The table lists the density, lattice parameter c and mean nearest-neighbour distance of 9 crystals of space group P4/mmm that contain carbon, calculated with SCAN in VASP.

| crystal | density (g/cm³) | c (Å) | mean nearest-neighbour distance (Å) |
|---|---|---|---|
| Zr2Hf2C | 9.641 | 4.67 | 2.457 |
| HfNbCN | 10.919 | 4.52 | 2.236 |
| Nb2CN | 7.874 | 4.47 | 2.235 |
| TaNbC2 | 11.158 | 4.45 | 2.227 |
| TaNbCN | 11.363 | 4.45 | 2.218 |
| TaWC2 | 15.189 | 4.41 | 2.195 |
| TaRuC2 | 12.050 | 4.41 | 2.186 |
| TiNbCN | 6.651 | 4.35 | 2.177 |
| TaVC2 | 10.544 | 4.31 | 2.154 |

- Zr2Hf2C has the largest lattice parameter c in the table, 4.67 Å. The smallest value, 4.31 Å, belongs to TaVC2.
- The mean nearest-neighbour distance and the lattice parameter c tend to increase together across the table.
- The 5 crystals that contain tantalum have a mean lattice parameter c of 4.41 Å, the others a mean of 4.50 Å.